For 13 crystals that contain lead, the formation energies below were calculated with PBEsol in VASP 6.6.1. The mean atomic mass is not a calculated result. It follows from the formula.

| crystal | formation energy (eV/atom) | mean atomic mass (u) |
|---|---|---|
| CaNb2PbO6 (P4mm) | −2.4891 | 52.9 |
| MoPbO4 (I4_1md) | −1.6244 | 61.2 |
| CaTa3Pb2O9 (P4/mmm) | −2.3900 | 76.1 |
| Ca3Pb (Cu3Au type) | −0.4171 | 81.9 |
| LaNbPb2S6 (Pmm2) | −0.8735 | 83.9 |
| MgSnPb3S5 (I4mm) | −0.6743 | 92.5 |
| Ge11Pb3 (R3m) | 0.1778 | 101.5 |
| ZnPb6S7 (R-3m) | −0.5163 | 109.5 |
| Ge7SnPb4 (P3m1) | 0.2690 | 121.3 |
| Pb2SeS (P4mm) | −0.5345 | 131.4 |
| SiSn3Pb2 (P3m1) | 0.2183 | 133.1 |
| SnPb6Se7 (R-3m) | −0.5264 | 136.8 |
| CaPb2BiAs (P3m1) | −0.2615 | 147.7 |

Of these, Ge7SnPb4 has the highest formation energy (0.2690 eV/atom) and CaNb2PbO6 the lowest formation energy (−2.4891 eV/atom). Crystals with a higher mean atomic mass mostly have a higher formation energy. SnPb6Se7 breaks this tendency: its mean atomic mass is higher than that of Ge11Pb3 (136.8 u against 101.5 u), yet its formation energy is lower (−0.5264 eV/atom against 0.1778 eV/atom). Likewise, Pb2SeS has a higher mean atomic mass than Ca3Pb, 131.4 u compared with 81.9 u, and still its formation energy is lower, −0.5345 eV/atom compared with −0.4171 eV/atom. Averaged over the 3 crystals that contain oxygen, the formation energy is −2.1678 eV/atom, against −0.3139 eV/atom for the others.